### Longitudinal speed of sound, lattice parameter a and bulk modulus for crystals of space group Pm-3n

For 11 crystals of space group Pm-3n, the table shows longitudinal speed of sound, lattice parameter a and bulk modulus. These are results of SevenNet-0 calculations run in SevenNet 0.13.0.

```
crystal,longitudinal speed of sound (km/s),a (Å),bulk modulus (GPa)
MgZr3,4.2,5.6622,75.83
Ta3Sb,4.7,5.3024,218.86
Nb3Co,5.6,5.0773,202.18
Ta3Au,3.9,5.2485,202.02
Zr3Tl,3.6,5.6904,91.89
ReMo3,5.8,5.0218,311.70
Nb3Hg,4.7,5.3107,178.32
V3Ni,5.6,4.6794,158.62
Nb3Bi,4.0,5.3977,122.04
Nb3Sb,5.6,5.3124,184.07
Nb3Ni,5.3,5.1062,181.36
```

As a rule, though with exceptions, a crystal with a higher longitudinal speed of sound here has a smaller lattice parameter a. Not every pair follows the tendency. Nb3Sb has a higher longitudinal speed of sound than Ta3Au (5.6 km/s and 3.9 km/s), but its lattice parameter a is larger (5.3124 Å and 5.2485 Å). The longitudinal speed of sound ranges from 3.6 km/s for Zr3Tl to 5.8 km/s for ReMo3.